Computed density, formation energy and volume per atom of crystals of space group C2/m

Listed below are 9 crystals of space group C2/m with their density, formation energy and volume per atom, all calculated with MACE-MPA-0 in MACE.

```
crystal     density (g/cm³)  formation energy (eV/atom)  volume per atom (Å³)
TaWC2                  14.8                      -0.228                10.896
Mg4HfSiO8               4.6                      -2.950                11.029
MnFeNi2                 8.3                       0.027                11.440
Hf5NbN6                12.8                      -1.691                11.571
Sc3GaIn2N6              6.1                      -0.841                11.759
Hf2N2O                 11.1                      -2.271                11.958
GaAuS2                  7.2                      -0.196                19.089
GaAuTe2                 8.6                      -0.155                25.108
NbTe2                   7.0                      -0.506                27.622
```

At 0.027 eV/atom, the formation energy of MnFeNi2 is the highest listed. Mg4HfSiO8 sits at the other end with -2.950 eV/atom. No clear relation between formation energy and density appears in this table. Of the entries, 3 contain hafnium. Their mean formation energy is -2.304 eV/atom, against -0.317 eV/atom for the remainder.